The table lists elastic constant C11 and bulk modulus for 13 crystals that contain cobalt. All values were calculated with MACE-MPA-0 in MACE.

| crystal | structure | C11 (GPa) | bulk modulus (GPa) |
|---|---|---|---|
| MnFe2Co | R-3m | 257 | 135.69 |
| CrBe2Co | Heusler | 242 | 169.99 |
| TaCo4W | F-43m | 357 | 244.01 |
| Co3Ni2Si10 | I4/mmm | 298 | 190.55 |
| TaVCo4 | F-43m | 276 | 192.50 |
| Ti2CoCu3W2 | I4mm | 287 | 191.56 |
| FeCo6Pt7 | P4/mmm | 423 | 232.99 |
| Al2CoCu3 | P4mm | 152 | 138.21 |
| ZrCo6Si3Ge3 | P-6m2 | 303 | 190.42 |
| ZrCoF6 | Fm-3m | 164 | 81.65 |
| MnCoIrSi | F-43m | 270 | 226.85 |
| Co3Ru2Si10 | R-3m | 225 | 173.16 |
| MnFeCo3Ni3 | R-3m | 328 | 185.93 |

The elastic constant C11 ranges from 152 GPa for Al2CoCu3 to 423 GPa for FeCo6Pt7. Crystals with a higher elastic constant C11 mostly have a higher bulk modulus as well. The tendency does not always hold. For MnFeCo3Ni3, the elastic constant C11 is higher than for MnCoIrSi (328 GPa against 270 GPa), and still its bulk modulus is lower (185.93 GPa against 226.85 GPa). Also against the tendency: ZrCo6Si3Ge3 has a higher elastic constant C11 than TaVCo4 (303 GPa and 276 GPa), while its bulk modulus is lower (190.42 GPa and 192.50 GPa).